Table of density and volume per atom for crystals that contain germanium

The table lists the density and volume per atom of 8 crystals that contain germanium. All values were calculated with PBE in the unnamed code.

```
crystal    structure  density (g/cm³)  volume per atom (Å³)
LiGe6As8       Fm-3m              4.0                 28.51
RbGe4           Cmmm              4.4                 28.20
Ge4N          P6/mmm              5.0                 20.14
Ge3N            R-3m              4.8                 19.89
SrPt4Ge12       Im-3              8.6                 19.82
OsGe3          Im-3m              9.5                 17.76
PtMo3Ge         R-3c             11.4                 16.25
PdGe3F4        Pm-3m              5.2                 15.96
```

Of all entries, LiGe6As8 shows the largest volume per atom (28.51 Å³). The smallest volume per atom belongs to PdGe3F4 (15.96 Å³). Sorting by volume per atom roughly sorts by density in the opposite direction. The match is not exact.

Compare OsGe3 with PdGe3F4. The volume per atom of OsGe3 is larger, at 17.76 Å³ versus 15.96 Å³. Its density, at 9.5 g/cm³ versus 5.2 g/cm³, is higher all the same. OsGe3 is the denser of the two, even with the larger volume per atom. On average its atoms weigh 102 u, while those of PdGe3F4 weigh 50 u. As density is mean atomic mass divided by volume per atom, the mass difference decides it. A similar volume per atom does not mean a similar density. Ge4N has 20.14 Å³ and 5.0 g/cm³, while SrPt4Ge12 has 19.82 Å³ and 8.6 g/cm³.